# Crystals of space group P3m1: density, mean nearest-neighbour distance and formation energy

The 7 crystals of space group P3m1 in the table come with their density, mean nearest-neighbour distance and formation energy. These are LDA results from VASP. The mean atomic mass follows directly from each formula.

| crystal | density (g/cm³) | mean nearest-neighbour distance (Å) | mean atomic mass (u) | formation energy (eV/atom) |
|---|---|---|---|---|
| MgCd3O4 | 6.01 | 2.0859 | 53.2 | -1.618 |
| Ta3Co8Mo | 13.06 | 2.4359 | 92.5 | -0.255 |
| Ga3AsPN | 5.22 | 2.1613 | 54.8 | -0.238 |
| TiFe8Mo3 | 9.51 | 2.3864 | 65.2 | -0.228 |
| Ga6SbAs3N2 | 5.76 | 2.2023 | 66.1 | -0.088 |
| In2PN | 5.81 | 2.2473 | 68.7 | -0.021 |
| CdGeN2 | 6.68 | 1.9224 | 53.3 | 0.080 |

In these crystals, formation energy and mean nearest-neighbour distance do not appear to be related in any clear way. 4 crystals in the table contain nitrogen. Their mean formation energy is -0.067 eV/atom, compared with -0.700 eV/atom for the remaining ones. The highest formation energy in the table belongs to CdGeN2, at 0.080 eV/atom. The lowest belongs to MgCd3O4, at -1.618 eV/atom.